Crystals of space group Imm2 that contain arsenic: lattice parameter a, density and band gap

Below are 15 crystals of space group Imm2 that contain arsenic. For each one the table gives the lattice parameter a, density and band gap, as calculated with LDA in CP2K 2026.2.

\begin{tabular}{lrrr}
\hline
crystal & a (Å) & density (g/cm³) & band gap (eV) \\
\hline
Ga3Sb2As & 4.191 & 5.6 & 0.0 \\
In3Sb2As & 4.478 & 5.8 & 0.0 \\
In5Sb3As2 & 4.456 & 5.8 & 0.0 \\
In4BAsP4 & 3.922 & 5.0 & 0.0 \\
Ga5Sb3As2 & 4.166 & 5.6 & 0.0 \\
GaIn4As5 & 4.222 & 5.7 & 0.0 \\
GaIn4SbAs4 & 4.289 & 5.7 & 0.0 \\
Ga2InSbAs2 & 4.162 & 5.7 & 0.0 \\
GaB3As2N2 & 3.049 & 3.9 & 0.2 \\
AlGa2In2As5 & 4.092 & 5.3 & 0.2 \\
Ga3In2As3P2 & 4.015 & 5.2 & 0.2 \\
Ga3As2P & 3.922 & 5.1 & 0.8 \\
Al5Sb3As2 & 4.183 & 4.2 & 1.0 \\
Al2GaAs2P & 3.930 & 3.9 & 1.4 \\
Al4GaAs5 & 3.985 & 4.1 & 1.5 \\
\hline
\end{tabular}

A higher density mostly comes with a larger lattice parameter a in this table, though not in every case. Counterexample: AlGa2In2As5, density 5.3 g/cm³, lattice parameter a 4.092 Å, against Al5Sb3As2, density 4.2 g/cm³, lattice parameter a 4.183 Å. The density is higher for AlGa2In2As5, the lattice parameter a smaller. Moving one element down its group gives the series Al5Sb3As2 4.2 g/cm³, Ga5Sb3As2 5.6 g/cm³, In5Sb3As2 5.8 g/cm³. The density increases at each step.